Results for films that contain nickel: density of states near the Fermi level and net spin moment per atom

The table lists the density of states near the Fermi level and net spin moment per atom of 12 films that contain nickel, calculated with PBE in VASP.

\begin{tabular}{lrrrr}
\hline
crystal & crystal structure & film & DOS within 0.2 eV of the Fermi level (states/eV per atom) & net moment per atom (μB) \\
\hline
NiAu(110) & P4/mmm & 6.3 Å & 1.42 & 0.3 \\
CoNi2Cu3(110) & Pmmm & 8.2 Å & 0.94 & 0.5 \\
NiPd(10-10) & R-3m & 4.7 Å & 1.70 & 0.5 \\
NiPt(100) & – & 9 Å, Pt at the surface & 1.63 & 0.6 \\
Ni3Pt2(100) & – & 8 Å, Pt at the surface & 1.65 & 0.6 \\
Co2Ni2AuPt(001) & – & 13 Å, Au at the surface & 1.31 & 0.9 \\
MnNi3Pt(100) & – & 8 Å, Mn at the surface & 1.17 & 1.3 \\
MnNi2(110) & – & 8 Å, Ni at the surface & 1.12 & 1.6 \\
FeCoNi(001) & P2/m & 12.2 Å & 0.93 & 1.7 \\
Fe2CoNi(001) & Cmcm & 6.2 Å & 0.92 & 2.0 \\
MnFeNi(110) & I4mm & 5.2 Å & 0.97 & 2.4 \\
Fe5Ni(100) & Cmmm & 4.0 Å & 0.93 & 2.4 \\
\hline
\end{tabular}

Of the crystals listed, NiPd(10-10) has the highest density of states near the Fermi level, at 1.70 states/eV per atom, and Fe2CoNi(001) the lowest density of states near the Fermi level, at 0.92 states/eV per atom. Crystals with a higher density of states near the Fermi level tend to have a smaller net spin moment per atom. An exception is Co2Ni2AuPt(001): its density of states near the Fermi level is higher than that of CoNi2Cu3(110) (1.31 states/eV per atom against 0.94 states/eV per atom), yet its net spin moment per atom is larger (0.9 μB against 0.5 μB).